**Calculated Debye temperature and Young's modulus of crystals of space group R-3m that contain sulfur**

Listed here are 17 crystals of space group R-3m that contain sulfur together with their Debye temperature and Young's modulus, each calculated with PET-OMat-S in UPET 0.3.1.

```
crystal,elastic Debye temperature (K),Young's modulus (GPa)
Pb2Se3S,150.3,32.40
In2TeS,163.2,35.01
Pb2TeS,173.9,53.34
Pb8Te4SeS3,175.1,54.80
Sn8Te4SeS3,206.6,55.32
PbSnS2,231.4,68.42
Cd4SnSe3S2,239.7,68.54
CdSnS2,240.1,59.51
PtSn3Se2S6,247.8,60.12
Ge8Te4SeS3,260.0,69.99
MoSn3S8,264.7,53.55
Cu2SeS,321.2,97.48
Cr3AlCd2S8,321.6,72.69
FeNi4S8,328.4,70.03
LiYS2,350.9,68.91
Mg4SnSe3S2,355.4,90.14
Ti2Ni3S2,410.5,134.39
```

There is a general tendency for the Young's modulus to be higher in crystals whose Debye temperature is higher. MoSn3S8 and PbSnS2 run against this tendency. MoSn3S8 has the higher Debye temperature of the two (264.7 K against 231.4 K), yet its Young's modulus is lower (53.55 GPa against 68.42 GPa). The Young's modulus decreases monotonically in the series Ge8Te4SeS3 69.99 GPa, Sn8Te4SeS3 55.32 GPa, Pb8Te4SeS3 54.80 GPa, in which one element descends through its group.

These results do not indicate whether every crystal listed can be prepared, and some are purely hypothetical.